Here you will find calculated values of the refractive index at 589 nm and refractive index at 193 nm for 7 crystals that contain niobium. The calculations were done with r2SCAN (shifted to the HSE06 gap) in VASP.

```
crystal         refractive index at 589 nm  refractive index at 193 nm
Nb2MoO8 (Cmm2)                       2.395                       2.079
CaNbVO6 (P-1)                        2.172                       2.565
CaNbVO6 (Cm)                         2.179                       2.622
TaNbAl2O8 (P2)                       2.112                       2.771
TaNbIn2O8 (P2)                       2.115                       2.807
Y2TaNbO8 (P2)                        2.095                       2.912
Sc2TaNbO8 (P2)                       2.159                       2.990
```

Looking at the refractive index at 589 nm and the refractive index at 193 nm side by side, one tends to fall as the other rises. Sc2TaNbO8 and TaNbAl2O8 go against this tendency. The refractive index at 589 nm of Sc2TaNbO8 (2.159) is higher than that of TaNbAl2O8 (2.112), yet its refractive index at 193 nm (2.990) is higher than the refractive index at 193 nm of TaNbAl2O8 (2.771). The refractive index at 589 nm ranges from 2.095 for Y2TaNbO8 to 2.395 for Nb2MoO8. For the 4 crystals in the table that contain tantalum, the refractive index at 589 nm averages 2.120, while the remaining crystals average 2.249.